### Transverse speed of sound and Young's modulus of crystals that contain platinum

The table lists the transverse speed of sound and Young's modulus of 11 crystals that contain platinum, calculated with PET-OMat-S in UPET 0.3.1.

| crystal | transverse speed of sound (km/s) | Young's modulus (GPa) |
|---|---|---|
| Al8Ag3Au4Pt (P1) | 1.717 | 73.82 |
| Rb2Pt3Se2S2 (Fmm2) | 0.816 | 12.06 |
| Fe5Ni2Pd2Pt (P4mm) | 3.014 | 238.15 |
| FeCoPt2 (Pmm2) | 2.610 | 229.65 |
| Co2NiCu11Pt2 (I4/mmm) | 2.299 | 153.31 |
| Nb3AlPtMo3 (Pmm2) | 2.790 | 203.66 |
| LuPtSn2 (P4/mmm) | 1.583 | 79.91 |
| FeNi4Pd2Pt (P4mm) | 2.595 | 199.67 |
| Al4AgAu2Pt (P2_1) | 1.903 | 95.17 |
| Co2Ni8PdPt (Pm) | 2.824 | 220.23 |
| Al4NiPtIrRu (Pmmm) | 2.899 | 222.06 |

The transverse speed of sound ranges from 0.816 km/s for Rb2Pt3Se2S2 to 3.014 km/s for Fe5Ni2Pd2Pt. In most pairs of crystals, the one with the higher transverse speed of sound also has the higher Young's modulus. The trend fails for Co2Ni8PdPt against FeCoPt2. With the higher transverse speed of sound (2.824 km/s against 2.610 km/s), Co2Ni8PdPt has the lower Young's modulus (220.23 GPa against 229.65 GPa). Mean transverse speed of sound: 2.726 km/s for the 5 crystals that contain nickel, 1.903 km/s for the rest.